### Densities of states at the Fermi level across crystals of two elements

This brief covers 19 crystals of two elements. The densities of states at the Fermi level in the table come from my PBE calculations in CP2K. Structures had been relaxed with PBEsol prior to these runs. Unlike the other columns, the mean atomic mass follows from the formula alone.

| crystal | structure | mean atomic mass (u) | DOS at the Fermi level (states/eV per atom) |
|---|---|---|---|
| Li2Ga | P-62m | 28 | 0.28 |
| TiC | P6_3/mmc | 30 | 0.25 |
| TiN | P6_3/mmc | 31 | 0.57 |
| TiP | P6_3/mmc | 39 | 0.84 |
| CoSi | Pmmn | 44 | 0.60 |
| RuO2 | I4_1/amd | 44 | 0.69 |
| RuO2 | rutile | 44 | 0.57 |
| FeCo3 | Cu3Au type | 58 | 0.87 |
| TiAs | P6_3/mmc | 61 | 0.80 |
| PdSi | I4/mcm | 67 | 0.24 |
| Co2Ru | CdI2 type | 73 | 1.34 |
| FePd3 | Cu3Au type | 94 | 0.65 |
| GaAg2 | P-62m | 95 | 0.29 |
| ScCd4 | I4/m | 99 | 0.51 |
| HfSi | Pnma | 103 | 0.20 |
| HfSi | CsCl type | 103 | 1.25 |
| PtSi | P4/nmm | 112 | 0.12 |
| GaHg2 | P-62m | 157 | 0.37 |
| SrAu5 | P6/mmm | 179 | 0.34 |

Across this table, knowing the density of states at the Fermi level says little about the mean atomic mass. Of all entries, Co2Ru shows the highest density of states at the Fermi level, 1.34 states/eV per atom. At the other end is PtSi, with 0.12 states/eV per atom. Averaged over the 3 crystals that contain cobalt, the density of states at the Fermi level is 0.94 states/eV per atom, against 0.50 states/eV per atom for the rest.